# Films with (010) faces that contain lead and their calculated surface energy and work function

We list below the surface energy and work function of 6 films with (010) faces that contain lead. None of these numbers is measured: all come from PBEsol calculations run in the unnamed plane-wave code.

```json
[
  {"crystal": "La3Pb7(010)", "crystal structure": "Cmmm", "film": "13.0 Å", "surface energy (J/m²)": 0.706, "work function (eV)": 3.32},
  {"crystal": "HgSnPb2(010)", "crystal structure": "Cm", "film": "3.4 Å", "surface energy (J/m²)": 0.455, "work function (eV)": 4.06},
  {"crystal": "SiSn2Pb(010)", "crystal structure": "P2_1/m", "film": "4.4 Å", "surface energy (J/m²)": 0.441, "work function (eV)": 4.12},
  {"crystal": "SiGe3SnPb2C(010)", "crystal structure": "Amm2", "film": "8.3 Å", "surface energy (J/m²)": 0.760, "work function (eV)": 4.29},
  {"crystal": "Si2Ge3Pb(010)", "crystal structure": "Imm2", "film": "18.3 Å", "surface energy (J/m²)": 1.043, "work function (eV)": 4.68},
  {"crystal": "Si4Ge6SnPb(010)", "crystal structure": "Cm", "film": "12.2 Å", "surface energy (J/m²)": 1.074, "work function (eV)": 4.71}
]
```

On the whole, the work function is larger where the surface energy is higher, although this is a tendency and not a strict rule. La3Pb7(010) and SiSn2Pb(010) go against the tendency. Although the surface energy of La3Pb7(010) is higher (0.706 J/m² versus 0.441 J/m²), its work function is smaller than that of SiSn2Pb(010) (3.32 eV versus 4.12 eV). Splitting the table in two, we find a mean work function of 4.56 eV for the 3 crystals that contain germanium and of 3.83 eV for the rest.